**Calculated density and mean nearest-neighbour distance of crystals that contain selenium**

For 10 crystals that contain selenium, the table gives the density and mean nearest-neighbour distance as calculated with PBEsol in VASP. Unlike the other columns, the mean atomic mass is fixed by the formula alone.

| crystal | structure | density (g/cm³) | mean nearest-neighbour distance (Å) | mean atomic mass (u) |
|---|---|---|---|---|
| Sc2SeS | P4/mmm | 4.528 | 2.641 | 50.24 |
| Al2CdTe2Se2 | C2 | 4.814 | 2.513 | 82.79 |
| GaCuSeS | P3m1 | 5.006 | 2.299 | 61.08 |
| Zn3Cd5Te2Se2S4 | Cm | 5.280 | 2.451 | 81.22 |
| KLiTaNbSe6 | R3 | 5.550 | 2.535 | 79.37 |
| MnCrSeS | P3m1 | 5.686 | 2.478 | 54.49 |
| InAgTeSe | I2_12_12_1 | 5.926 | 2.656 | 107.32 |
| Sn5Te2Se3 | R-3m | 6.408 | 3.014 | 108.57 |
| In4Se3 | R-3m | 6.500 | 2.870 | 99.46 |
| Sn4Pb6Te6SeS3 | C2 | 7.422 | 3.007 | 132.94 |

- Where the density is higher, the mean atomic mass is mostly higher too.
- An exception is MnCrSeS: its density is higher than that of Al2CdTe2Se2 (5.686 g/cm³ against 4.814 g/cm³), yet its mean atomic mass is lower (54.49 u against 82.79 u).
- Al2CdTe2Se2 is less dense than MnCrSeS despite its heavier atoms, because they take up more room: 28.560 Å³ per atom against 15.913 Å³. As density is mean atomic mass over volume per atom, this accounts for the difference.
- At the extremes of density stand Sn4Pb6Te6SeS3 with 7.422 g/cm³ and Sc2SeS with 4.528 g/cm³.